### Maximum zone-centre phonon frequency without LO shift, volume per atom and band gap calculated for crystals of space group P3m1 that contain sulfur

Listed here are 8 crystals of space group P3m1 that contain sulfur together with their maximum zone-centre phonon frequency without LO shift, volume per atom and band gap, which were obtained from PBE+D3 calculations in CP2K 2026.2.

```
crystal	max. phonon at Γ, no LO shift (cm⁻¹)	volume per atom (Å³)	band gap (eV)
Hg2TeS	236.2	30.7	0.00
GePbCS	650.9	20.8	0.00
Cd3TeSeS	262.5	29.5	0.00
Zn2Cd2TeS3	334.7	24.5	0.00
Cd2Hg2TeS3	280.6	28.1	0.00
Hg3Te2S	235.4	32.3	0.00
Cd4Hg2Se5S	255.1	28.6	0.00
Zn3SeS2	338.5	20.7	1.49
```

The smallest volume per atom is found for Zn3SeS2 (20.7 Å³), the largest volume per atom for Hg3Te2S (32.3 Å³). In most cases, a higher maximum zone-centre phonon frequency without LO shift goes together with a smaller volume per atom. One deviation concerns GePbCS and Zn3SeS2, where the maximum zone-centre phonon frequency without LO shift is higher for GePbCS (650.9 cm⁻¹, compared with 338.5 cm⁻¹ for Zn3SeS2) but the volume per atom of GePbCS (20.8 Å³) is larger than that of Zn3SeS2 (20.7 Å³). Averaged over the 4 entries that contain mercury, the volume per atom is 29.9 Å³, whereas the remaining crystals average 23.9 Å³.

Band gaps calculated with PBE+D3 are usually smaller than measured ones.